# The minimum direct gaps of crystals that contain phosphorus

For 8 crystals that contain phosphorus, the table gives the minimum direct gaps as PBE+D3 calculations in Quantum ESPRESSO yield them. A prior relaxation with PBE supplies the crystal structures for these calculations. Unlike the other columns, the mean atomic mass needs no calculation, since the formula fixes it.

```
crystal    structure  mean atomic mass (u)  minimum direct gap (eV)
Ga2AsP          P3m1                 61.34                    0.702
Ga3InP4          R3m                 55.99                    0.871
AlInP2         P-4m2                 50.94                    1.546
Al2AsP          P3m1                 39.96                    1.746
Al4AsP3           Cm                 34.47                    1.728
ZnAgP2HO7        P-1                 29.02                    2.736
MgSiP2        Pna2_1                 28.58                    1.960
NaZnP2HO7        P-1                 21.94                    4.646
```

On the whole, the minimum direct gap falls as the mean atomic mass rises: where the mean atomic mass is higher, the minimum direct gap is mostly smaller. Al2AsP and Al4AsP3 run against this trend: Al2AsP has the higher mean atomic mass (39.96 u against 34.47 u), yet its minimum direct gap is larger, 1.746 eV against 1.728 eV. Of all entries, NaZnP2HO7 shows the largest minimum direct gap (4.646 eV), while Ga2AsP shows the smallest (0.702 eV).